**The density and volume per atom of crystals of the CsCl type**

What follows is a table of 9 crystals of the CsCl type, each given with its density and volume per atom. None of these figures was measured: they come from calculations with MACE-MPA-0, carried out in MACE 0.3.16.

| crystal | density (g/cm³) | volume per atom (Å³) |
|---|---|---|
| BaCd | 5.4 | 38.302 |
| SrCd | 4.9 | 33.946 |
| CaCd | 4.4 | 28.618 |
| NaBr | 3.3 | 25.802 |
| ZnPb | 9.3 | 24.392 |
| MgCd | 5.3 | 21.434 |
| TiNb | 6.6 | 17.602 |
| MnPt | 13.7 | 15.117 |
| MnMo | 9.5 | 13.234 |

The spread in volume per atom is bounded by MnMo, at 13.234 Å³, and BaCd, at 38.302 Å³. As a rule, though not without exceptions, the density falls as the volume per atom rises. One departure from the rule concerns BaCd and NaBr. Although BaCd has the larger volume per atom (38.302 Å³, compared with 25.802 Å³), its density of 5.4 g/cm³ is higher than the 3.3 g/cm³ of NaBr. It may seem surprising that BaCd is denser than NaBr despite its atoms occupying more space. The explanation lies in the mass of those atoms: 124.87 u on average for BaCd, against 51.45 u for NaBr. Those 4 crystals that contain cadmium average 30.575 Å³ in volume per atom, while the remaining ones average 19.229 Å³. In the series MgCd 21.434 Å³, CaCd 28.618 Å³, SrCd 33.946 Å³, BaCd 38.302 Å³, only one element changes, moving down a group of the periodic table, and the volume per atom rises at every step.